Minimum direct gaps for a set of crystals that contain barium

So far, 11 crystals that contain barium have been calculated with optB88-vdW in CP2K 2026.2, and their minimum direct gaps are listed in the table. These results rest on structures relaxed earlier with r2SCAN. Unlike the other columns, the mean atomic mass comes from the formula and not from the calculations.

| crystal | minimum direct gap (eV) | mean atomic mass (u) |
|---|---|---|
| Ba3As2O8 (R-3m) | 4.7 | 53.06 |
| Ba3Ta2O8 (R-3m) | 4.6 | 69.38 |
| Ba3ZrTi2O9 (Cmmm) | 2.2 | 49.53 |
| Ba2ZnN2 (I4/mmm) | 0.6 | 73.61 |
| Ba2ZrTiO6 (P4/mmm) | 2.3 | 50.97 |
| BaTiSi3O9 (P-6c2) | 3.2 | 29.53 |
| BaSr2Ti3O9 (P4/mmm) | 2.1 | 40.01 |
| Ba2YInSe5 (Cmc2_1) | 1.2 | 97.03 |
| BaTiO3 (cubic perovskite) | 1.9 | 46.64 |
| Cs2Ba2Br3Cl3 (Pmm2) | 4.0 | 88.65 |
| Ba2S3 (I4_1md) | 1.5 | 74.17 |

As far as this table goes, knowing the minimum direct gap says little about the mean atomic mass. For minimum direct gap, the range runs from 0.6 eV for Ba2ZnN2 up to 4.7 eV for Ba3As2O8.